The following table brings together 12 point defects in crystals that contain titanium, with outward shift of the neighbours and defect formation energy for each, as calculated with MACE-MPA-0+D3(BJ) in the program MACE.

\begin{tabular}{lrrrr}
\hline
crystal & crystal structure & defect & mean outward shift of neighbours (Å) & defect formation energy (eV) \\
\hline
BaSrZrTiO6 & F-43m & O vacancy, cell of 29 atoms & 0.1 & 5.63 \\
ZrHfTi2S8 & P3m1 & Ti vacancy (site 2 of 2), cell of 35 atoms & -0.2 & 5.23 \\
BaSrTi2O6 & Cm & O vacancy (site 2 of 4), cell of 29 atoms & 0.2 & 5.16 \\
ZrTiO4 & I-4m2 & O vacancy (next to 2 Ti and 1 Zr), +1.6\% biaxial strain in the (001) plane, cell of 29 atoms & 0.3 & 4.90 \\
HfTi3O8 & Cmmm & O vacancy (site 1 of 3), cell of 23 atoms & 0.3 & 4.72 \\
ZrHf2TiO8 & Pm & O vacancy (next to 1 Hf, 3 O and 2 Ti), cell of 23 atoms & 0.0 & 4.34 \\
TiPtSn & half-Heusler & Ti-on-Pt antisite, cell of 24 atoms & 0.0 & 3.93 \\
ZrTi2Pb3O9 & Pmm2 & Pb vacancy (site 2 of 2), cell of 29 atoms & 0.1 & 3.66 \\
TiSnPb2O6 & Amm2 & O vacancy (site 2 of 5), cell of 29 atoms & -0.3 & 3.24 \\
Hf3TiSe4S4 & P3m1 & Se vacancy (site 1 of 4), cell of 47 atoms & 0.1 & 3.16 \\
TiZn & CsCl type & Zn-on-Ti antisite, cell of 32 atoms & 0.0 & 0.81 \\
TiSi3O8 & Cmmm & Ti-on-Si antisite (site 2 of 2), cell of 24 atoms & 0.1 & -0.42 \\
\hline
\end{tabular}

Of all the crystals listed, the O vacancy in BaSrZrTiO6 has the highest defect formation energy, namely 5.63 eV, and the Ti-on-Si antisite in TiSi3O8 the lowest, namely −0.42 eV. The defect formation energy and the outward shift of the neighbours show no clear connection in this table.

All defects are taken as neutral, with energies given for atoms exchanged with the pure elements.